### Crystals of space group R3m that contain nitrogen: density of states near the Fermi level and Fermi velocity

For 7 crystals of space group R3m that contain nitrogen we compute the density of states near the Fermi level and Fermi velocity with LAK, using VASP 6.6.1, and collect the results in the table below. We take the crystal structures from relaxations carried out beforehand with r2SCAN. We derive the mean atomic mass from the formula alone, not from the calculations.

\begin{tabular}{lrrr}
\hline
crystal & DOS within 0.2 eV of the Fermi level (states/eV per atom) & mean atomic mass (u) & mean Fermi velocity (×10⁵ m/s) \\
\hline
TiRuCN & 0.58 & 43.7 & 2.8 \\
VWCN & 0.41 & 65.2 & 4.7 \\
TiVCN & 0.41 & 31.2 & 4.4 \\
HfMoCN & 0.37 & 75.1 & 5.4 \\
ZrMoCN & 0.37 & 53.3 & 5.0 \\
TiMoCN & 0.36 & 42.5 & 5.5 \\
TiWCN & 0.31 & 64.4 & 6.6 \\
\hline
\end{tabular}

The density of states near the Fermi level and the Fermi velocity largely run against each other: where the density of states near the Fermi level is higher, the Fermi velocity is usually lower. We find no steady trend in the Fermi velocity when a single element moves down its group: TiMoCN 5.5 ×10⁵ m/s, ZrMoCN 5.0 ×10⁵ m/s, HfMoCN 5.4 ×10⁵ m/s. For the Fermi velocity, TiWCN marks the upper end of the table at 6.6 ×10⁵ m/s, and TiRuCN marks the lower end at 2.8 ×10⁵ m/s.